This table holds calculated formation energy and minimum direct gap of 8 crystals that contain titanium. Method: r2SCAN, program: GPAW 26.7.0.

<table>
<tr><th>crystal</th><th>formation energy (eV/atom)</th><th>minimum direct gap (eV)</th></tr>
<tr><td>Ti3SnPb2O9 (P4/mmm)</td><td>-2.4414</td><td>1.60</td></tr>
<tr><td>Ba2TiPbO6 (Fm-3m)</td><td>-2.6433</td><td>2.05</td></tr>
<tr><td>ScTi2AgO6 (I-42m)</td><td>-2.8162</td><td>2.10</td></tr>
<tr><td>TiSiO4 (I4_1md)</td><td>-2.9623</td><td>2.08</td></tr>
<tr><td>ZrTi2GeO8 (I-42m)</td><td>-2.9950</td><td>3.14</td></tr>
<tr><td>Lu2MgTiO6 (P4/mmm)</td><td>-3.1247</td><td>2.99</td></tr>
<tr><td>MgTiO3 (Pnma)</td><td>-3.1445</td><td>2.88</td></tr>
<tr><td>Sr2ZrTiO6 (Fm-3m)</td><td>-3.4971</td><td>2.92</td></tr>
</table>

Ti3SnPb2O9 has the highest formation energy in the table, -2.4414 eV/atom, and Sr2ZrTiO6 the lowest, -3.4971 eV/atom. Crystals with a larger minimum direct gap mostly have a lower formation energy. ZrTi2GeO8 does not fit this trend. Its minimum direct gap is larger than that of MgTiO3 (3.14 eV against 2.88 eV), yet its formation energy is higher (-2.9950 eV/atom against -3.1445 eV/atom).